**Sheets that contain sulfur: band gap and mean nearest-neighbour distance**

For 14 sheets that contain sulfur, the band gap and mean nearest-neighbour distance were calculated with PBE+D3(BJ) in GPAW 26.7.0 and collected in the table below.

| crystal | form | band gap (eV) | mean nearest-neighbour distance (Å) |
|---|---|---|---|
| Ga8Se7S | 2 layers | 1.52 | 2.45 |
| SnSeS | turned 180°, Se over Sn | 0.69 | 2.64 |
| YBiSe2S | 2 layers | 0.55 | 2.79 |
| Ti2SeS3 | 3 layers | 0.16 | 2.43 |
| ReWMo2S8 | single layer | 0.00 | 2.39 |
| TiTeS | 3 layers | 0.00 | 2.52 |
| MoTeS | 4 layers | 0.00 | 2.51 |
| TaTeS | single layer | 0.00 | 2.58 |
| ReSeS | 3 layers | 0.00 | 2.44 |
| NbS2 | 2 layers | 0.00 | 2.47 |
| TaS2 | 3 layers | 0.00 | 2.47 |
| Pt2TeS | turned 180°, S over Te | 0.00 | 2.47 |
| AlBiS3 | 3 layers | 0.00 | 2.42 |
| TaSeS | parallel, Se over a hollow | 0.00 | 2.51 |

No clear connection between the mean nearest-neighbour distance and the band gap appeared in these data. A close match in mean nearest-neighbour distance (2.45 Å for Ga8Se7S, 2.44 Å for ReSeS) did not carry over to the band gap, which was 1.52 eV and 0.00 eV respectively.